# Volume per atom, formation energy and net spin moment per atom of crystals of space group Cmmm

We ran r2SCAN in VASP 6.6.1 on 21 crystals of space group Cmmm. What came out is the volume per atom, formation energy and net spin moment per atom you see in the table.

| crystal | volume per atom (Å³) | formation energy (eV/atom) | net moment per atom (μB) |
|---|---|---|---|
| Mn4AlInB4 | 10.566 | -0.2239 | 1.06 |
| Fe6Co5Ni | 11.401 | -0.1789 | 2.32 |
| BaCr3O4 | 15.914 | -2.0864 | 1.49 |
| NbVO4 | 11.028 | -2.8248 | 0.33 |
| La3Sc2TiO9 | 13.080 | -3.6352 | 0.06 |
| GaFe5 | 12.079 | -0.0725 | 2.18 |
| TiNbV2O8 | 10.565 | -2.9214 | 0.25 |
| HfVO4 | 11.121 | -3.2129 | 0.17 |
| Ca4TiRuO8 | 12.581 | -2.8795 | 0.14 |
| ZrHf2VO8 | 11.862 | -3.4968 | 0.08 |
| NbRuO4 | 11.200 | -2.0707 | 0.20 |
| Hf2VWO8 | 11.823 | -3.1075 | 0.25 |
| BaMn3O4 | 15.387 | -2.0364 | 1.47 |
| LaNi4Pd | 14.875 | -0.3414 | 0.26 |
| Hf3VO8 | 11.753 | -3.5382 | 0.08 |
| La3TiAl2O9 | 11.332 | -3.6109 | 0.07 |
| Nb3MoO8 | 11.748 | -2.6488 | 0.22 |
| InMoO4 | 12.086 | -2.0004 | 0.17 |
| Ta2NiO6 | 11.354 | -2.6698 | 0.22 |
| ThFeB4 | 10.697 | -0.4937 | 0.32 |
| Sr4WMoO8 | 14.351 | -2.7659 | 0.14 |

Which crystal has the largest net spin moment per atom? That's Fe6Co5Ni, at 2.32 μB. The smallest belongs to La3Sc2TiO9, at 0.06 μB. Put the net spin moment per atom next to the formation energy. Mostly, when one goes up, so does the other. But look at NbVO4 and InMoO4. NbVO4 has the larger net spin moment per atom, 0.33 μB against 0.17 μB. Yet its formation energy is lower: -2.8248 eV/atom against -2.0004 eV/atom. There are 3 crystals here that contain iron. On average their net spin moment per atom is 1.61 μB, against 0.37 μB for the remaining ones.